Crystals that contain gold: density of states near the Fermi level and mean nearest-neighbour distance

For 14 crystals that contain gold, we calculated the density of states near the Fermi level and mean nearest-neighbour distance with SCAN as implemented in GPAW 26.7.0. The mean atomic mass in the table is not a result of the calculations. It follows directly from the chemical formula.

| crystal | structure | mean atomic mass (u) | DOS within 0.2 eV of the Fermi level (states/eV per atom) | mean nearest-neighbour distance (Å) |
|---|---|---|---|---|
| Ga2Au | antifluorite | 112.14 | 0.284 | 2.604 |
| RbAu5 | P6/mmm | 178.39 | 0.214 | 2.882 |
| TiAu | CsCl type | 122.42 | 0.674 | 2.805 |
| Au2GeS3 | Imm2 | 93.79 | 0.155 | 2.321 |
| Cd2AgAu | Heusler | 132.41 | 0.239 | 2.881 |
| Cu2AuBi | F-43m | 133.26 | 0.464 | 2.835 |
| ZnAu | CsCl type | 131.18 | 0.221 | 2.713 |
| KAu5 | P6/mmm | 170.66 | 0.207 | 2.871 |
| Cu2AuSn | F-43m | 110.69 | 0.214 | 2.732 |
| YAu | CsCl type | 142.94 | 0.503 | 3.084 |
| GaAuTe2 | R-3m | 130.47 | 0.461 | 2.861 |
| InCu2Au | F-43m | 109.72 | 0.256 | 2.711 |
| CdAu | CsCl type | 154.69 | 0.241 | 2.887 |
| LiAu | CsCl type | 101.95 | 0.220 | 2.664 |

- The mean atomic mass mostly increases with the mean nearest-neighbour distance, so a larger mean nearest-neighbour distance usually means a higher mean atomic mass.
- The tendency does not hold for TiAu and ZnAu. Although TiAu has a larger mean nearest-neighbour distance, 2.805 Å compared with 2.713 Å, its mean atomic mass of 122.42 u is lower than the 131.18 u of ZnAu.
- The same kind of deviation occurs for YAu and RbAu5. YAu shows the larger mean nearest-neighbour distance of the two, 3.084 Å compared with 2.882 Å. Its mean atomic mass is still lower than that of RbAu5, 142.94 u compared with 178.39 u.
- The largest mean nearest-neighbour distance in the table belongs to YAu, at 3.084 Å, and the smallest mean nearest-neighbour distance to Au2GeS3, at 2.321 Å.
- Cd2AgAu and KAu5 match closely in mean nearest-neighbour distance (2.881 Å, 2.871 Å) but not in mean atomic mass (132.41 u, 170.66 u).